Here are 10 crystals of three elements with their effective hole mass and band gap. The values were calculated with PW91, using FLEUR MaX-R8.1. The structures were not relaxed with the same method. That step had been done with PBEsol beforehand. I should add that the mean atomic mass was not calculated in the runs. You get it from the formula alone.

```
crystal           hole mass (mₑ)  band gap (eV)  mean atomic mass (u)
K4ICl3 (Pm-3m)             1.281          4.686                 48.71
ScAlO3 (R3c)               1.106          4.745                 23.99
YAlO3 (Imma)               1.014          4.450                 32.78
Li4AsH (I4_1/a)            0.999          0.984                 17.28
Ag2SnBr6 (Fm-3m)           0.998          0.525                 90.43
LaScO3 (R-3c)              0.830          4.097                 46.37
GaAlN2 (P-4m2)             0.521          2.863                 31.18
Sc4InN5 (R-3m)             0.394          0.478                 36.47
InBN2 (P-4m2)              0.318          0.853                 38.41
AlGa2As3 (I-4m2)           0.128          0.839                 65.20
```

The effective hole mass ranges from 0.128 mₑ for AlGa2As3 up to 1.281 mₑ for K4ICl3. On the whole, the effective hole mass goes up with the band gap: where the band gap is larger, the effective hole mass is mostly larger too. Compare LaScO3 with Li4AsH: the band gap is 4.097 eV for LaScO3 and 0.984 eV for Li4AsH, so LaScO3 has the larger band gap. Even so, its effective hole mass of 0.830 mₑ is smaller than the 0.999 mₑ of Li4AsH. Another pair that does not fit is GaAlN2 and Ag2SnBr6. Although GaAlN2 has the larger band gap, at 2.863 eV versus 0.525 eV, its effective hole mass is smaller: 0.521 mₑ against 0.998 mₑ for Ag2SnBr6. If you separate out the 3 crystals that contain nitrogen, their mean effective hole mass is 0.411 mₑ, compared with 0.908 mₑ for the rest.